### Defect formation energy and gap between filled and empty levels across point defects in crystals that contain sulfur

Here we have 9 point defects in crystals that contain sulfur, and for each one the defect formation energy and gap between filled and empty levels were calculated with PBEsol, using GPAW 26.7.0.

```
crystal	crystal structure	defect	defect formation energy (eV)	gap between filled and empty levels (eV)
SnPb4Te3S2	R-3m	S-on-Pb antisite (next to 6 Te), cell of 30 atoms	1.915	0.26
MgTiS3	Cm	Ti vacancy (site 1 of 2), cell of 29 atoms	5.422	0.18
Pb2SeS	P4/nmm	S-on-Se antisite, cell of 32 atoms	-0.046	0.09
Pd3Pb2S2	R-3m	Pd vacancy, cell of 27 atoms	0.561	0.00
AlCuS2	I-42d	Cu-on-Al antisite, cell of 32 atoms	2.469	0.00
ZrTaS4	–	S-on-Ta antisite, sheet, cell of 36 atoms	4.508	0.00
Na2S	Pnma	Na interstitial, cell of 25 atoms	3.623	0.00
Cd2TeS	R3m	H interstitial, cell of 29 atoms	1.274	0.00
Sn2Pb3Se2S3	R3m	Sn-on-Se antisite (site 1 of 2), cell of 30 atoms	2.248	0.00
```

The Ti vacancy in MgTiS3 comes out with the highest defect formation energy in the table, 5.422 eV, while the S-on-Se antisite in Pb2SeS has the lowest, -0.046 eV. Knowing the defect formation energy of a crystal here doesn't tell you much about its gap between filled and empty levels, since the two aren't related in any obvious way.

The energies are for atoms exchanged with the pure elements, and the defects are neutral.